**Computed minimum direct gaps for crystals of space group P4/nmm**

The table below collects the minimum direct gaps for 11 crystals of space group P4/nmm, computed with r2SCAN+rVV10 in VASP 6.6.1. Just so it's clear where the structures come from, they had been relaxed with PBE+D3(BJ) beforehand, not with the method used for these values. The mean atomic mass column isn't a calculated result, since it simply follows from the formula.

| crystal | mean atomic mass (u) | minimum direct gap (eV) |
|---|---|---|
| Bi2Te2O | 137.83 | 1.0 |
| AgI | 117.39 | 1.6 |
| BiIO | 117.29 | 2.2 |
| PbO | 111.60 | 2.5 |
| LaIO | 93.94 | 3.7 |
| SnPbO2 | 89.48 | 1.9 |
| YIO | 77.27 | 4.1 |
| SbBrO | 72.55 | 2.3 |
| ZnSe | 72.18 | 2.0 |
| CdSnO2 | 65.78 | 1.4 |
| MgSnO2 | 43.75 | 2.0 |

Of all the crystals here, YIO gives the largest minimum direct gap, 4.1 eV, and Bi2Te2O the smallest minimum direct gap, 1.0 eV. Sorting these crystals by mean atomic mass tells us nothing clear about their minimum direct gap.